# Maximum atomic spin moment and density of states near the Fermi level in a set of films with (111) faces

This entry holds the maximum atomic spin moment and density of states near the Fermi level of 10 films with (111) faces, as calculated with LDA in SIESTA 5.4.2. The crystal structures had been relaxed with PBE before these calculations.

\begin{tabular}{lrrrr}
\hline
crystal & crystal structure & film & max. spin moment of an atom (μB) & DOS within 0.2 eV of the Fermi level (states/eV per atom) \\
\hline
Ga2Fe3Pt3(111) & – & 8 Å, Pt at the surface & 2.566 & 0.78 \\
GaFe3(111) & – & 8 Å, Fe at the surface & 2.505 & 0.97 \\
VAg3(111) & Cu3Au type & 7.2 Å & 3.031 & 0.98 \\
MnPt3(111) & Cu3Au type & 9.1 Å & 4.097 & 1.05 \\
Fe(111) & bcc & 9.8 Å & 2.957 & 1.20 \\
FeNi3(111) & Cu3Au type & 4.1 Å & 2.925 & 1.27 \\
Ta9Fe2(111) & – & 10 Å, Fe at the surface & 1.335 & 1.44 \\
NiPt3(111) & Cu3Au type & 9.0 Å & 0.766 & 1.82 \\
Ni3Pt(111) & Cu3Au type & 4.2 Å & 0.721 & 2.01 \\
Ni(111) & fcc & 6.1 Å & 0.686 & 2.05 \\
\hline
\end{tabular}

Broadly, a larger maximum atomic spin moment comes with a lower density of states near the Fermi level in this table, although the pattern is not strict. Compare MnPt3(111) and Ga2Fe3Pt3(111): maximum atomic spin moment 4.097 μB and 2.566 μB, density of states near the Fermi level 1.05 states/eV per atom and 0.78 states/eV per atom. Here the crystal with the larger maximum atomic spin moment has the higher density of states near the Fermi level, against the trend. A further exception is Fe(111) compared with GaFe3(111). Although Fe(111) has a larger maximum atomic spin moment (2.957 μB versus 2.505 μB), its density of states near the Fermi level of 1.20 states/eV per atom is higher than the 0.97 states/eV per atom found for GaFe3(111). For the 4 entries that contain nickel, the mean density of states near the Fermi level is 1.79 states/eV per atom. The remaining entries give 1.07 states/eV per atom.